Survey of films with (11-20) faces with respect to band gap and ionisation energy

Listed below are 9 films with (11-20) faces together with their band gap and ionisation energy. Each value is the result of a PBE calculation performed in VASP 6.6.1. The atomic positions and cell parameters were fixed at the result of a preceding relaxation with PBEsol.

| crystal | crystal structure | film | band gap (eV) | ionisation energy (eV) |
|---|---|---|---|---|
| AgBiS2(11-20) | R-3m | 8.0 Å | 0.83 | 4.65 |
| Si3Ge2Sn(11-20) | P3m1 | 6.0 Å, H-capped | 1.47 | 4.71 |
| AlInTeC(11-20) | R3m | 7.7 Å | 0.97 | 4.85 |
| AlInSbAs(11-20) | P3m1 | 13.0 Å | 0.82 | 4.88 |
| Si2Ge(11-20) | P3m1 | 3.9 Å, H-capped | 2.14 | 5.03 |
| Sc2TeSeO(11-20) | R3m | 5.5 Å | 1.36 | 5.04 |
| AlGaB2N4(11-20) | P3m1 | 7.2 Å | 2.17 | 5.07 |
| ZnS(11-20) | wurtzite | 5.7 Å | 2.86 | 6.19 |
| SrMoSnO6(11-20) | P312 | 10.7 Å | 1.59 | 6.89 |

A larger band gap mostly goes together with a higher ionisation energy in this table. The tendency does not hold for Si3Ge2Sn(11-20) and AlInSbAs(11-20): with 1.47 eV the band gap of Si3Ge2Sn(11-20) is larger than the 0.82 eV of AlInSbAs(11-20), while the ionisation energy of Si3Ge2Sn(11-20), 4.71 eV, is lower than that of AlInSbAs(11-20), 4.88 eV. The band gap ranges from 0.82 eV for AlInSbAs(11-20) to 2.86 eV for ZnS(11-20).